## Effective hole mass and Debye temperature for crystals that contain gallium

We start from a table of 12 crystals that contain gallium. For each one it gives the effective hole mass and Debye temperature, as calculated with LDA in CP2K 2026.2.

| crystal | structure | hole mass (mₑ) | elastic Debye temperature (K) |
|---|---|---|---|
| AlGa2As2P | P3m1 | 0.14 | 388 |
| GaAs | zinc blende | 0.06 | 342 |
| Ga7AsP6 | R3m | 0.22 | 427 |
| AlGa2N3 | I-4m2 | 0.48 | 695 |
| GaInP2 | P-4m2 | 0.16 | 359 |
| ZnAlGaSiAs4 | I-4 | 0.18 | 369 |
| AlGa2P3 | I-4m2 | 0.25 | 470 |
| GaAlAs2 | P3m1 | 0.16 | 360 |
| ScGaIn2O6 | R3 | 1.93 | 504 |
| AlGa4As5 | I-4 | 0.11 | 351 |
| Ga3As2P | Imm2 | 0.11 | 372 |
| Zn2GaPN4 | I-4 | 0.97 | 662 |

On the whole, a larger effective hole mass goes with a higher Debye temperature in this table. A case that runs against it is GaInP2, whose effective hole mass of 0.16 mₑ exceeds the 0.11 mₑ of Ga3As2P, while its Debye temperature of 359 K is lower than the value for Ga3As2P, 372 K. Of the crystals in the table, 7 contain arsenic. Their mean Debye temperature is 373 K, compared with 538 K for all the others.